Summary of electron affinity and band gap across films with (100) faces

I've put the electron affinity and band gap of 7 films with (100) faces into the table below. The figures come from PBE calculations run in VASP. The structures had already been relaxed with PBEsol before any of these calculations.

| crystal | crystal structure | film | electron affinity (eV) | band gap (eV) |
|---|---|---|---|---|
| SrCaO4(100) | I422 | 9.7 Å | 1.35 | 2.396 |
| MgGeN2(100) | Pna2_1 | 8.2 Å | 3.46 | 1.369 |
| ZrTiO4(100) | Pmn2_1 | 7.8 Å | 3.49 | 3.842 |
| ZrO2(100) | – | 10 Å, O at the surface | 3.71 | 3.581 |
| CuAgS(100) | Cmcm | 5.9 Å | 3.71 | 1.687 |
| HfTiO4(100) | I-4m2 | 5.8 Å | 4.02 | 2.591 |
| Al2GaAs3(100) | Imm2 | 6.0 Å | 4.97 | 0.251 |

Of all the crystals here, ZrTiO4(100) has the largest band gap (3.842 eV) and Al2GaAs3(100) the smallest (0.251 eV). I can't see any clear relation between band gap and electron affinity in this table.